## Band gap, surface energy, mean nearest-neighbour distance and electron affinity of films that contain scandium

Here we look at 6 films that contain scandium. For each one, the band gap, surface energy, mean nearest-neighbour distance and electron affinity were computed with PBE, using GPAW, and the results are collected in the table.

```
crystal,crystal structure,film,band gap (eV),surface energy (J/m²),mean nearest-neighbour distance (Å),electron affinity (eV)
Sc2AlInN4(010),C2/m,4.8 Å,0.296,2.3,2.0332,3.5
ScAlN2(100),C2/m,6.6 Å,1.262,1.0,2.0938,2.7
Sc2AlN3(010),Immm,4.5 Å,1.131,1.0,2.0928,2.6
YScInN3(010),Imm2,4.7 Å,1.356,0.8,2.2535,2.5
ScInS3(10-10),P6_3/mmc,7.2 Å,1.073,0.3,2.4852,5.0
Sc2GeTe2Se2(100),Imm2,8.6 Å,0.547,0.2,2.6782,4.1
```

There is a tendency here, though not a strict law. A larger band gap generally goes with a smaller electron affinity. ScInS3(10-10) and Sc2AlInN4(010) run against this tendency. ScInS3(10-10) has the larger band gap of the two (1.073 eV and 0.296 eV), while its electron affinity is larger (5.0 eV and 3.5 eV). Scanning the band gap column, you will find the largest value for YScInN3(010), at 1.356 eV, and the smallest for Sc2AlInN4(010), at 0.296 eV.